### Crystals of two elements: degree of spin polarisation near the Fermi level, net spin moment per atom and density of states near the Fermi level

The table below covers 9 crystals of two elements. The degree of spin polarisation near the Fermi level, net spin moment per atom and density of states near the Fermi level in it were calculated with PBE, using GPAW 26.7.0.

```
crystal	structure	degree of spin polarisation (%)	net moment per atom (μB)	DOS within 0.2 eV of the Fermi level (states/eV per atom)
Co3Ru	Cmc2_1	5.2	1.00	1.3
AlCo	P2/m	18.8	0.19	0.7
MnPd3	I4/mmm	3.4	1.17	0.9
MnSn2	I4/mcm	25.3	0.73	0.5
NiIr2	CdI2 type	12.1	0.09	1.3
Ni7Au	P4/mmm	80.0	0.55	1.7
FeCu3	P4/mmm	48.0	0.66	0.6
Fe2Pt	CdI2 type	66.3	2.00	1.0
FeCu2	fluorite	60.9	0.98	0.9
```

For density of states near the Fermi level and degree of spin polarisation near the Fermi level, there's no clear pattern across the table. The density of states near the Fermi level spans from 0.5 states/eV per atom for MnSn2 up to 1.7 states/eV per atom for Ni7Au.